**Crystals of space group Cm that contain silicon: mean nearest-neighbour distance and formation energy**

Below are 10 crystals of space group Cm that contain silicon with their mean nearest-neighbour distance and formation energy, all computed at the PBEsol level using VASP.

| crystal | mean nearest-neighbour distance (Å) | formation energy (eV/atom) |
|---|---|---|
| Si4GeSn2C3 | 2.039 | 0.3157 |
| Hf2SiC3 | 1.862 | 0.2359 |
| Al8Si3C3 | 2.112 | 0.1112 |
| Si9C | 2.175 | 0.1049 |
| Ta3AlSi2C5 | 1.963 | 0.0530 |
| Si4SnC5 | 1.905 | -0.0148 |
| WSiGe | 2.620 | -0.2164 |
| VW2Si3 | 2.474 | -0.3129 |
| TiTa2VSi8 | 2.478 | -0.4361 |
| MgSiGeSnN4 | 1.848 | -0.5114 |

In this table, mean nearest-neighbour distance and formation energy show no clear relation. The mean nearest-neighbour distance of Hf2SiC3 is 1.862 Å and that of MgSiGeSnN4 is 1.848 Å, nearly equal, but the formation energies differ clearly, 0.2359 eV/atom versus -0.5114 eV/atom.